Outward shift of the neighbours and maximum shift of a host atom of molybdenum vacancies in crystals that contain molybdenum

Below are the outward shift of the neighbours and maximum shift of a host atom of 13 molybdenum vacancies in crystals that contain molybdenum. We calculated them with r2SCAN+D3(BJ), using the unnamed code.

| crystal | crystal structure | defect | mean outward shift of neighbours (Å) | max. shift of a host atom (Å) |
|---|---|---|---|---|
| MoTe2 | P2_1/m | Mo vacancy (site 1 of 2), cell of 23 atoms | 0.06 | 0.8 |
| TaWMoS6 | P3m1 | Mo vacancy, cell of 35 atoms | 0.08 | 0.6 |
| NbWMo2S8 | Imm2 | Mo vacancy, cell of 23 atoms | 0.08 | 0.6 |
| WMo3Se6S2 | Cm | Mo vacancy (site 3 of 3), cell of 23 atoms | 0.02 | 0.5 |
| ReMo3Se2S6 | Cm | Mo vacancy (site 2 of 3), cell of 23 atoms | −0.02 | 0.5 |
| MoSeS | Cm | Mo vacancy (next to 2 S and 4 Se), cell of 23 atoms | 0.02 | 0.5 |
| Mo4Te3S5 | P3m1 | Mo vacancy (site 1 of 4), cell of 35 atoms | −0.02 | 0.2 |
| W2Mo2Se3S5 | P3m1 | Mo vacancy (site 2 of 2), cell of 35 atoms | 0.03 | 0.2 |
| Mo2SeS3 | Pm | Mo vacancy (next to 4 S and 2 Se), cell of 35 atoms | 0.01 | 0.1 |
| TaMoSeS3 | P3m1 | Mo vacancy, cell of 23 atoms | 0.07 | 0.1 |
| Mo3B2 | P4/mbm | Mo vacancy (6-fold site), cell of 29 atoms | −0.03 | 0.1 |
| MoSe2 | P6_3/mmc | Mo vacancy, cell of 23 atoms | −0.04 | 0.0 |
| Nb3Mo13 | Pm-3m | Mo vacancy (site 1 of 4), cell of 31 atoms | −0.03 | 0.0 |

Split the table in two. The 4 crystals that contain tungsten have a mean outward shift of the neighbours of 0.05 Å. The others have a mean of 0.00 Å. Compare the outward shift of the neighbours with the maximum shift of a host atom. In most cases the crystal whose outward shift of the neighbours is larger also has the larger maximum shift of a host atom. Compare the Mo vacancy in TaMoSeS3 and the Mo vacancy in ReMo3Se2S6. The Mo vacancy in TaMoSeS3 has the larger outward shift of the neighbours, 0.07 Å against −0.02 Å. But its maximum shift of a host atom, 0.1 Å, is smaller than the 0.5 Å of the Mo vacancy in ReMo3Se2S6.